**A look at maximum atomic spin moment and maximum gap near the Fermi level in point defects in crystals that contain nitrogen**

What follows are the calculated maximum atomic spin moment and maximum gap near the Fermi level of 8 point defects in crystals that contain nitrogen. The method was HISS, and the program was the unnamed code. The crystal structures were relaxed beforehand with HSE06.

```
crystal  crystal structure                                     defect  max. spin moment of an atom (μB)  max. gap near the Fermi level (eV)
MgSiN2              Pna2_1                                   3.12% Se                              0.09                                3.10
ZnN6                    C2  N vacancy (site 8 of 8), cell of 41 atoms                              0.22                                3.29
ZrZnN2                P3m1                 Si-doped, cell of 36 atoms                              0.30                                1.36
Si2N2O              Cmc2_1                 Au-doped, cell of 40 atoms                              0.33                                3.84
PdN2O6                   –         N vacancy, sheet, cell of 35 atoms                              0.35                                4.00
TaNO                  C2/m                 Ge-doped, cell of 36 atoms                              0.65                                2.55
GaN            zinc blende                 Ni-doped, cell of 32 atoms                              1.94                                2.95
Si3N4                 P31c                 Mn-doped, cell of 56 atoms                              2.68                                2.58
```

The maximum gap near the Fermi level spans a range from 1.36 eV for Si-doped ZrZnN2 to 4.00 eV for the N vacancy in PdN2O6. Knowing the maximum atomic spin moment of a crystal here says little about its maximum gap near the Fermi level. The 3 crystals that contain oxygen have a mean maximum gap near the Fermi level of 3.46 eV. The others average 2.66 eV.